**The transverse speed of sound, density and longitudinal speed of sound of crystals that contain silicon from calculation**

Listed below are the transverse speed of sound, density and longitudinal speed of sound of 11 crystals that contain silicon. All values were calculated with PBEsol in VASP.

```
crystal               transverse speed of sound (km/s)  density (g/cm³)  longitudinal speed of sound (km/s)
WMo3Si8 (Immm)                                     5.1              7.2                                 8.1
WSiC2 (P3m1)                                       3.6              8.5                                 6.7
RuSi (P2_13)                                       3.6              8.3                                 6.7
Si3Sn (R-3m)                                       3.5              3.6                                 6.1
Ni2PtSi4 (R-3m)                                    3.0              7.5                                 6.0
Si9C (I-4)                                         5.4              2.5                                 9.1
TiPdSi (Pnma)                                      3.7              7.0                                 6.7
TiPtSi (Pnma)                                      3.2             10.3                                 5.8
VPtSi (half-Heusler)                               2.3              9.5                                 5.2
HfMoSi (P3m1)                                      2.2              9.7                                 4.7
Si9Sn (Imm2)                                       4.4              2.9                                 7.4
```

- The crystals with a higher density mostly have a lower longitudinal speed of sound.
- Against this tendency, WMo3Si8 has a higher density than Si3Sn (7.2 g/cm³ and 3.6 g/cm³) and still a higher longitudinal speed of sound (8.1 km/s and 6.1 km/s).
- Averaged over the 3 crystals that contain platinum, the density is 9.1 g/cm³. The remaining crystals average 6.2 g/cm³.